A look at the maximum zone-centre phonon frequency without LO shift, mean nearest-neighbour distance and bulk modulus of crystals of space group I422

What follows is a table of maximum zone-centre phonon frequency without LO shift, mean nearest-neighbour distance and bulk modulus for 7 crystals of space group I422, all of it calculated with PBEsol in the unnamed code.

| crystal | max. phonon at Γ, no LO shift (cm⁻¹) | mean nearest-neighbour distance (Å) | bulk modulus (GPa) |
|---|---|---|---|
| KNaGa2Te4 | 223.3 | 2.84 | 23 |
| KNaAl2Te4 | 334.7 | 2.84 | 23 |
| In4CuAg | 191.5 | 2.81 | 72 |
| ZnAl4Ni | 334.9 | 2.51 | 109 |
| Al4CuRh | 354.2 | 2.54 | 127 |
| Ga4CuIr | 285.7 | 2.57 | 130 |
| Al4CuIr | 346.9 | 2.54 | 138 |

I see a general tendency for the bulk modulus to be lower when the mean nearest-neighbour distance is larger. It is a tendency, not a law. Ga4CuIr and ZnAl4Ni break the pattern. With 2.57 Å, Ga4CuIr has the larger mean nearest-neighbour distance (against 2.51 Å for ZnAl4Ni), while its bulk modulus of 130 GPa is higher than the 109 GPa of ZnAl4Ni.